The table lists the effective hole mass, effective electron mass and mean nearest-neighbour distance of 16 crystals that contain zinc, calculated with PBE in SIESTA. The column of mean atomic mass depends only on the formula of each crystal, not on the calculations.

<table>
<tr><th>crystal</th><th>mean atomic mass (u)</th><th>hole mass (mₑ)</th><th>electron mass (mₑ)</th><th>mean nearest-neighbour distance (Å)</th></tr>
<tr><td>Zn4CdTe5 (I-4m2)</td><td>101.19</td><td>0.19</td><td>0.08</td><td>2.6849</td></tr>
<tr><td>ZnCd3Se4 (P2_1)</td><td>89.81</td><td>0.21</td><td>0.08</td><td>2.5737</td></tr>
<tr><td>Zn8Te3Se2S3 (Pm)</td><td>72.50</td><td>0.25</td><td>0.11</td><td>2.4730</td></tr>
<tr><td>Zn2TeS (P3m1)</td><td>72.60</td><td>0.26</td><td>0.13</td><td>2.4322</td></tr>
<tr><td>ZnSnTeSe (P3m1)</td><td>97.67</td><td>0.31</td><td>0.40</td><td>2.6940</td></tr>
<tr><td>Zn3HgS4 (Cm)</td><td>65.62</td><td>0.38</td><td>0.13</td><td>2.3997</td></tr>
<tr><td>Zn7Se3S4 (R3m)</td><td>58.77</td><td>0.39</td><td>0.14</td><td>2.3880</td></tr>
<tr><td>Zn5SeS4 (Imm2)</td><td>53.41</td><td>0.40</td><td>0.15</td><td>2.3802</td></tr>
<tr><td>ZnS (P6_3mc)</td><td>48.72</td><td>0.41</td><td>0.17</td><td>2.3715</td></tr>
<tr><td>MgZn4S5 (R3m)</td><td>44.61</td><td>0.48</td><td>0.18</td><td>2.3818</td></tr>
<tr><td>MgZnAl4Se8 (F-43m)</td><td>59.24</td><td>0.60</td><td>0.11</td><td>2.5585</td></tr>
<tr><td>MgZn2CdO4 (P3m1)</td><td>41.43</td><td>0.74</td><td>0.17</td><td>2.0195</td></tr>
<tr><td>MgZn2O3 (Cmc2_1)</td><td>33.84</td><td>0.81</td><td>0.23</td><td>1.9966</td></tr>
<tr><td>MgZn2O3 (P3m1)</td><td>33.84</td><td>0.86</td><td>0.22</td><td>1.9982</td></tr>
<tr><td>ZnSiO3 (R3c)</td><td>28.29</td><td>2.16</td><td>0.31</td><td>1.8442</td></tr>
<tr><td>Zn2GeSnO6 (R3)</td><td>41.81</td><td>2.39</td><td>0.18</td><td>1.9803</td></tr>
</table>

The table shows a tendency for the mean nearest-neighbour distance to rise with the mean atomic mass. Although Zn2TeS has a higher mean atomic mass than MgZnAl4Se8 (72.60 u and 59.24 u), its mean nearest-neighbour distance of 2.4322 Å is smaller than the 2.5585 Å of MgZnAl4Se8. ZnSnTeSe has the largest mean nearest-neighbour distance in the table, 2.6940 Å. The smallest value, 1.8442 Å, belongs to ZnSiO3.